Overview of crystals of space group Pmm2 with calculated volume per atom, band gap and density

The values in this table come from r2SCAN calculations in the unnamed plane-wave code and cover the volume per atom, band gap and density of 10 crystals of space group Pmm2.

```
crystal,volume per atom (Å³),band gap (eV),density (g/cm³)
Si3Ge,20.7,0.40,3.14
TiAl3,16.0,0.00,3.35
TiSi3O8,10.3,3.76,3.48
Ti3SiO8,10.8,3.31,3.85
B4As3N,11.6,0.35,5.05
GaB3As4,15.7,0.69,5.31
Ga3BAs4,20.2,0.76,5.33
HfSi3O8,9.7,4.67,5.56
Ga3InN4,12.3,1.26,6.40
GeSn3O8,11.3,1.51,6.81
```

Crystals with a larger volume per atom mostly have a smaller band gap. The tendency does not hold between Ga3BAs4 and B4As3N: the volume per atom is 20.2 Å³ for Ga3BAs4 and 11.6 Å³ for B4As3N, but the band gap is 0.76 eV for Ga3BAs4 and 0.35 eV for B4As3N, so Ga3BAs4 has the larger band gap. Another exception involves Si3Ge and TiAl3. The volume per atom of Si3Ge is larger than that of TiAl3, at 20.7 Å³ versus 16.0 Å³, but its band gap of 0.40 eV is larger than the 0.00 eV of TiAl3. Of all entries, HfSi3O8 reaches the largest band gap (4.67 eV), while TiAl3 shows the smallest (0.00 eV).